# Table of crystals that contain sulfur with minimum direct gaps

I computed minimum direct gaps for 14 crystals that contain sulfur with PBEsol, using Quantum ESPRESSO. The results are in the table. All structures had been relaxed with PBE first. The mean atomic mass is not a calculated result. It follows from the formula.

| crystal | structure | mean atomic mass (u) | minimum direct gap (eV) |
|---|---|---|---|
| La2SO2 | P-3m1 | 68.4 | 3.08 |
| Mg6Se5S | P3m1 | 47.7 | 2.50 |
| Ti2Si2SN4O | Cm | 25.6 | 2.08 |
| Na2S | Pnma | 26.0 | 2.06 |
| Na2S | P6_3/mmc | 26.0 | 1.60 |
| ZrHfGe2S8 | P2 | 56.0 | 1.12 |
| Ag3SI | Pm-3m | 96.5 | 1.00 |
| BaAg2SnS4 | I222 | 75.0 | 0.91 |
| AlInS3 | P6_3/mmc | 47.6 | 0.91 |
| MoSBr | F-43m | 69.3 | 0.70 |
| LaAgTeS | P2_1/c | 101.6 | 0.63 |
| GaInS3 | R-3 | 56.1 | 0.36 |
| Pb4Se3S | Pm-3m | 137.2 | 0.24 |
| GePb3S4 | P4/mmm | 102.8 | 0.18 |

The minimum direct gap and the mean atomic mass tend to move in opposite directions here. La2SO2 and Na2S (P6_3/mmc) go against this. La2SO2 has the larger minimum direct gap (3.08 eV against 1.60 eV), yet its mean atomic mass is higher: 68.4 u against 26.0 u.